Calculations with r2SCAN+D3(BJ) in VASP 6.6.1 provided the densities of states near the Fermi level of the 12 crystals of space group R-3m in the table. The column of mean atomic masses follows from the formulas and requires no calculation of the crystals.

```
crystal   DOS within 0.2 eV of the Fermi level (states/eV per atom)  mean atomic mass (u)
GeP                                                            0.04                 51.80
CdSnAs2                                                        0.52                 95.24
Ga2GeTe4                                                       0.41                103.21
In2Te3                                                         0.22                122.49
CuS2                                                           0.59                 42.56
Bi3Se4                                                         0.38                134.69
BSb                                                            0.04                 66.28
Sb                                                             0.06                121.76
Bi2Sb2O3                                                       0.13                101.35
SnP                                                            0.04                 74.84
P                                                              0.15                 30.97
MgGeAs2                                                        0.50                 61.69
```

A mean density of states near the Fermi level of 0.08 states/eV per atom is found for the 3 crystals that contain phosphorus, and one of 0.32 states/eV per atom for the rest. The data give no indication of a systematic dependence of the mean atomic mass on the density of states near the Fermi level.